Values of maximum gap near the Fermi level, defect formation energy and maximum shift of a host atom for point defects in crystals that contain gallium

This table contains calculated maximum gap near the Fermi level, defect formation energy and maximum shift of a host atom for 11 point defects in crystals that contain gallium. Method: PBEsol. Code: VASP.

| crystal | crystal structure | defect | max. gap near the Fermi level (eV) | defect formation energy (eV) | max. shift of a host atom (Å) |
|---|---|---|---|---|---|
| Ga2InSb2P | Imm2 | Sb-on-Ga antisite (next to 2 P and 2 Sb), cell of 30 atoms | 0.258 | 1.107 | 0.442 |
| GaIn3Cu4O8 | P-3m1 | Cu vacancy (site 2 of 2), cell of 47 atoms | 0.374 | 1.186 | 0.125 |
| AlGaInAs3 | Imm2 | Al-on-Ga antisite, cell of 30 atoms | 0.569 | -0.259 | 0.005 |
| Ga6As5P | P3m1 | P-on-As antisite (site 1 of 5), cell of 36 atoms | 0.576 | -0.165 | 0.074 |
| Al4GaP5 | Imm2 | Ga interstitial, cell of 31 atoms | 0.714 | 3.125 | 0.221 |
| Sc3GaIn4N8 | P3m1 | In-on-Sc antisite (site 2 of 3), cell of 48 atoms | 0.802 | 3.685 | 0.146 |
| GaAlP2 | R3m | P vacancy (next to 3 Ga and 1 P), cell of 27 atoms | 0.840 | 2.404 | 0.491 |
| Ga3AsP2 | P3m1 | As-on-P antisite (site 2 of 2), cell of 24 atoms | 1.157 | 0.201 | 0.080 |
| GaAl3N4 | P3m1 | Ga interstitial, cell of 33 atoms | 1.217 | 9.096 | 0.822 |
| Al2Ga3InP6 | Pmm2 | In-on-Ga antisite (site 2 of 2), cell of 24 atoms | 1.295 | 0.417 | 0.144 |
| Al2GaAs3 | I-4m2 | Al-on-Ga antisite, cell of 30 atoms | 1.339 | -0.251 | 0.003 |

The table shows a broad positive relation between maximum shift of a host atom and defect formation energy: a larger maximum shift of a host atom usually accompanies a higher defect formation energy. An exception is the Sb-on-Ga antisite in Ga2InSb2P: its maximum shift of a host atom is larger than that of the In-on-Sc antisite in Sc3GaIn4N8 (0.442 Å against 0.146 Å), yet its defect formation energy is lower (1.107 eV against 3.685 eV). Of the crystals listed, the Ga interstitial in GaAl3N4 has the highest defect formation energy (9.096 eV) and the Al-on-Ga antisite in AlGaInAs3 the lowest (-0.259 eV). Crystals that contain arsenic (4 in the table) average -0.118 eV in defect formation energy, against 3.003 eV for the others.

Each defect is neutral, and its energy counts the exchanged atoms against the pure elements.